Point defects in crystals that contain molybdenum compared by distance to the site's neighbours, density of states near the Fermi level and change in volume per atom

We use GPAW to calculate, with PBE+D3(BJ), the distance to the site's neighbours, density of states near the Fermi level and change in volume per atom of 10 point defects in crystals that contain molybdenum. The table collects the results.

```
crystal	crystal structure	defect	mean distance to neighbours (Å)	DOS within 0.4 eV of the Fermi level (states/eV per atom)	change in volume (%)
VMoSe2S2	P-6m2	Sc-doped, +2.4% biaxial strain in the (0001) plane, cell of 24 atoms	2.5017	0.48	-1.73
NbW2MoSe8	Pmm2	Cl-doped, cell of 24 atoms	2.4736	0.25	-1.65
TiMoSe4	P-6m2	25% As	2.5293	0.66	-1.36
TaMoSe4	P-6m2	As-doped, cell of 24 atoms	2.5448	0.39	-1.01
NbMoSeS3	P3m1	P-doped, cell of 24 atoms	2.4278	0.39	0.00
Ta2Mo2SeS7	P3m1	P-doped, cell of 36 atoms	2.4424	0.35	0.02
Nb2Mo2Se3S5	P3m1	11.1% Sb	2.9523	0.41	0.17
TaMoS4	P-6m2	6.25% As	2.6394	0.37	0.36
MoTeSe	Pm	25% Sb	2.9685	0.47	3.43
MoTe2	P2_1/m	25% In	3.0083	0.50	3.99
```

MoTe2 with 25% In has the largest change in volume per atom in the table, 3.99 %, and Sc-doped VMoSe2S2 has the smallest change in volume per atom, -1.73 %. The distance to the site's neighbours and the change in volume per atom mostly go up together in this table. The tendency fails for Sc-doped VMoSe2S2 against P-doped NbMoSeS3: the distance to the site's neighbours of Sc-doped VMoSe2S2 is larger (2.5017 Å versus 2.4278 Å), and still its change in volume per atom is smaller (-1.73 % versus 0.00 %). Compare also TiMoSe4 with 25% As and P-doped Ta2Mo2SeS7: the distance to the site's neighbours is 2.5293 Å for TiMoSe4 with 25% As and 2.4424 Å for P-doped Ta2Mo2SeS7, so TiMoSe4 with 25% As has the larger distance to the site's neighbours. The change in volume per atom, however, is smaller for TiMoSe4 with 25% As (-1.36 %) than for P-doped Ta2Mo2SeS7 (0.02 %). Compare Nb2Mo2Se3S5 with 11.1% Sb and MoTeSe with 25% Sb. Their distance to the site's neighbours nearly matches (2.9523 Å, 2.9685 Å), while the change in volume per atom clearly differs (0.17 %, 3.43 %).